**Crystals of space group P6_3mc that contain oxygen: mean nearest-neighbour distance, density and formation energy**

Below are the mean nearest-neighbour distance, density and formation energy of 9 crystals of space group P6_3mc that contain oxygen, all computed with MACE-MPA-0 using MACE.

```
crystal   mean nearest-neighbour distance (Å)  density (g/cm³)  formation energy (eV/atom)
MgAg6O4                                 2.185             7.65                       -0.46
MgCu6O4                                 2.000             6.08                       -0.51
BaGeO3                                  2.104             5.73                       -2.31
MgZn4O5                                 1.999             4.91                       -1.81
Ba3GaPO7                                1.893             4.59                       -2.71
CdHClO                                  1.749             4.26                       -1.24
SiGe6O8                                 1.837             4.07                       -1.63
Mg2SiO4                                 1.716             3.03                       -2.51
Ca2SiO4                                 1.785             2.84                       -3.00
```

The formation energy ranges from -3.00 eV/atom for Ca2SiO4 to -0.46 eV/atom for MgAg6O4. Crystals with a higher formation energy mostly have a higher density as well. Compare CdHClO and BaGeO3: the formation energy of CdHClO is higher (-1.24 eV/atom against -2.31 eV/atom), but its density is lower (4.26 g/cm³ against 5.73 g/cm³). The 3 crystals that contain silicon have a mean formation energy of -2.38 eV/atom, the others one of -1.51 eV/atom.